# Table of maximum shift of a host atom and defect formation energy for point defects in crystals that contain rhenium

The maximum shift of a host atom and defect formation energy given here for 15 point defects in crystals that contain rhenium are results of MACE-MPA-0 calculations carried out with MACE 0.3.16.

| crystal | crystal structure | defect | max. shift of a host atom (Å) | defect formation energy (eV) |
|---|---|---|---|---|
| Re2C | P6_3/mmc | O interstitial, cell of 25 atoms | 0.183 | 2.5 |
| Ti2ReB2 | P4/mbm | B interstitial, cell of 31 atoms | 0.314 | 1.9 |
| ScTaZnRe | F-43m | Sc-on-Re antisite, cell of 32 atoms | 0.130 | 1.5 |
| Re2N | P6_3/mmc | N interstitial, cell of 25 atoms | 0.094 | 2.4 |
| ReTeS | F-43m | Re-on-S antisite, cell of 24 atoms | 0.042 | 3.8 |
| IrRe3 | I4/mmm | Re vacancy (site 2 of 2), cell of 31 atoms | 0.008 | 3.1 |
| Be4GaRe | F-43m | H interstitial, cell of 25 atoms | 0.139 | 0.3 |
| Re3WB8 | Imm2 | B vacancy (site 4 of 4), cell of 23 atoms | 0.051 | 2.4 |
| Ba2MgReO6 | Fm-3m | O vacancy, cell of 29 atoms | 0.170 | 5.0 |
| Re | hcp | O interstitial, cell of 37 atoms | 0.329 | 1.6 |
| ReTcO6 | P4/mmm | O vacancy (next to 2 Re), cell of 31 atoms | 0.199 | 2.8 |
| NbReB4 | P-6m2 | B vacancy (site 1 of 6), cell of 47 atoms | 0.107 | 2.1 |
| ReW2MoS8 | – | W vacancy, sheet, cell of 35 atoms | 0.325 | 4.1 |
| ReB2 | P6_3/mmc | O interstitial, cell of 25 atoms | 0.439 | 3.5 |
| ReMoTe2S2 | Imm2 | Te interstitial, cell of 25 atoms | 1.157 | 3.3 |

For these crystals, the maximum shift of a host atom shows no clear dependence on the defect formation energy.

With atoms exchanged with the pure elements as reference, the energies of the neutral defects are given.